Results for crystals that contain molybdenum: density of states near the Fermi level, density and volume per atom

The following 15 crystals that contain molybdenum are shown with density of states near the Fermi level, density and volume per atom. The calculations used TPSS and were run in VASP. Unlike the other values, the mean atomic mass follows directly from the formula.

| crystal | DOS within 0.2 eV of the Fermi level (states/eV per atom) | mean atomic mass (u) | density (g/cm³) | volume per atom (Å³) |
|---|---|---|---|---|
| MoH (P4_2/mmc) | 0.55 | 48.48 | 8.511 | 9.459 |
| Al3Mo2 (Fmmm) | 0.43 | 54.57 | 5.770 | 15.704 |
| TaNb2Mo3 (P4/mmm) | 0.61 | 109.10 | 10.898 | 16.624 |
| W3Mo2 (Fmmm) | 0.53 | 148.68 | 15.559 | 15.869 |
| MoSi2 (I4/mmm) | 0.08 | 50.71 | 6.308 | 13.349 |
| WMoN2 (P-3m1) | 0.45 | 76.95 | 12.575 | 10.161 |
| ZrTiIrMo (F-43m) | 0.85 | 106.82 | 10.805 | 16.415 |
| Ti2RuMo2 (I4/mmm) | 0.49 | 77.74 | 8.550 | 15.098 |
| TaMo3 (Pm-3n) | 0.87 | 117.20 | 11.799 | 16.494 |
| Ti2TaMo3 (P4/mmm) | 1.53 | 94.09 | 9.768 | 15.996 |
| MoSiC2 (P-4m2) | 0.71 | 37.01 | 5.218 | 11.778 |
| Ru3MoSi2 (P4/mmm) | 0.39 | 75.89 | 9.591 | 13.139 |
| WMo (CsCl type) | 0.51 | 139.90 | 14.820 | 15.674 |
| TiMoN (P3m1) | 0.42 | 52.61 | 7.152 | 12.213 |
| TiAl2Mo (Pmmm) | 0.55 | 49.45 | 5.315 | 15.447 |

A higher mean atomic mass goes with a higher density in most cases here. One exception is Al3Mo2 against MoH. Al3Mo2 has the higher mean atomic mass (54.57 u against 48.48 u), but its density is lower: 5.770 g/cm³ against 8.511 g/cm³.

Although its atoms are heavier, Al3Mo2 is less dense than MoH. The volume per atom decides this. It is 15.704 Å³ for Al3Mo2 and 9.459 Å³ for MoH. Density equals mean atomic mass over volume per atom. Of these crystals, 3 contain tungsten. Their mean density is 14.318 g/cm³, against 8.307 g/cm³ for the others. Of these crystals, W3Mo2 has the highest density, at 15.559 g/cm³. MoSiC2 has the lowest density, at 5.218 g/cm³.